**Computed density and mean nearest-neighbour distance for a set of crystals of space group P6/mmm**

Calculations with PET-OMAD-S in UPET supply the density and mean nearest-neighbour distance of the 7 crystals of space group P6/mmm gathered in the following table. Only the mean atomic mass was not calculated, since it follows directly from the formula.

```
crystal	mean atomic mass (u)	density (g/cm³)	mean nearest-neighbour distance (Å)
LiC6	11	2.220	1.5630
SrGe2	78	5.160	2.8157
SrZn5	69	6.455	2.7001
Hg2Pb	203	13.355	3.0779
LaAg3Si2	86	7.577	2.7255
NbMoB4	39	7.268	1.9817
LaRu3Si2	83	8.435	2.5601
```

With 13.355 g/cm³, Hg2Pb has the highest density in the table, and LiC6 has the lowest, at 2.220 g/cm³. Broadly, the density and the mean atomic mass move in the same direction: the higher the one, the higher the other, with some exceptions. An exception appears with NbMoB4 and SrGe2. Although NbMoB4 has the higher density (7.268 g/cm³ against 5.160 g/cm³), its mean atomic mass of 39 u is lower than the 78 u of SrGe2. A larger volume per atom explains why SrGe2 is less dense than NbMoB4: its atoms take up 24.98 Å³, against 8.84 Å³, while their mean mass is the higher.